**Calculated surface energy, electron affinity and minimum direct gap of films that contain oxygen**

Calculated values of the surface energy, electron affinity and minimum direct gap for 11 films that contain oxygen are summarized below. The calculations used PBEsol+D3(BJ) as implemented in SIESTA.

```
crystal       crystal structure    film  surface energy (J/m²)  electron affinity (eV)  minimum direct gap (eV)
CaSO4(110)                F-43m   6.0 Å                  0.193                     2.1                     5.40
LuOF(0001)                 R-3m  18.6 Å                  1.577                     1.8                     4.81
KClO3(010)               P2_1/m   8.4 Å                  0.410                     2.1                     4.58
LaOF(0001)                 R-3m  20.1 Å                  1.314                     1.5                     4.13
MgZnO2(110)              P4/mmm  17.0 Å                  1.557                     2.8                     2.94
Si3GeO8(100)               Cmmm   9.1 Å                  2.047                     5.0                     2.74
MgO(110)              rock salt  10.5 Å                  3.055                     2.3                     2.09
Mg4ZnO5(001)               Immm   7.4 Å                  3.071                     2.7                     1.53
In2O3(0001)                R-3c   9.6 Å                  1.586                     5.6                     1.47
ZnO(100)               P4_2/mnm  11.0 Å                  1.178                     4.6                     1.23
ZnCdO2(100)              Pmn2_1   5.1 Å                  1.436                     4.6                     1.13
```

The electron affinity and the minimum direct gap broadly move in opposite directions: a larger electron affinity usually goes with a smaller minimum direct gap. An example that departs from the trend is CaSO4(110). Its electron affinity of 2.1 eV lies above the 1.5 eV of LaOF(0001), yet its minimum direct gap is larger: 5.40 eV against 4.13 eV. The tendency likewise fails for MgZnO2(110) and MgO(110). At 2.8 eV, the electron affinity of MgZnO2(110) is larger than the 2.3 eV of MgO(110), while its minimum direct gap, at 2.94 eV, is larger than that of MgO(110) (2.09 eV). Averaged over the 4 crystals that contain zinc, the minimum direct gap is 1.71 eV. For the remaining crystals, the average is 3.60 eV.